Values of formation energies for crystals that contain fluorine

The formation energies shown here for 15 crystals that contain fluorine come from RPA@r2SCAN calculations run in VASP. All geometries were relaxed with r2SCAN first, and the values here were calculated on those. Unlike the other columns, the mean atomic mass is simply worked out from each formula.

| crystal | structure | formation energy (eV/atom) | mean atomic mass (u) |
|---|---|---|---|
| La2HSeSF | P3m1 | -2.5041 | 68.1 |
| CaF2 | rutile | -4.1107 | 26.0 |
| CaHF | P4/nmm | -2.3988 | 20.0 |
| CaFeAsF | P4/nmm | -1.9010 | 47.5 |
| La2HSe2F | P-6m2 | -2.4325 | 76.0 |
| SiF3 | Fm-3m | -2.6598 | 21.3 |
| GeF3 | Fm-3m | -2.2905 | 32.4 |
| TiZnF6 | R-3 | -3.1180 | 28.4 |
| CaHgF4 | P4/mmm | -2.8362 | 52.8 |
| CaF2 | fluorite | -4.1917 | 26.0 |
| SrHF | P4/nmm | -2.4025 | 35.9 |
| HfZnF6 | R-3 | -3.4163 | 44.7 |
| HgF2 | fluorite | -1.4931 | 79.5 |
| MgHF | P4/nmm | -1.9041 | 14.8 |
| HfVF6 | Fm-3m | -3.5137 | 42.9 |

Knowing the mean atomic mass of a crystal here doesn't tell you much about its formation energy.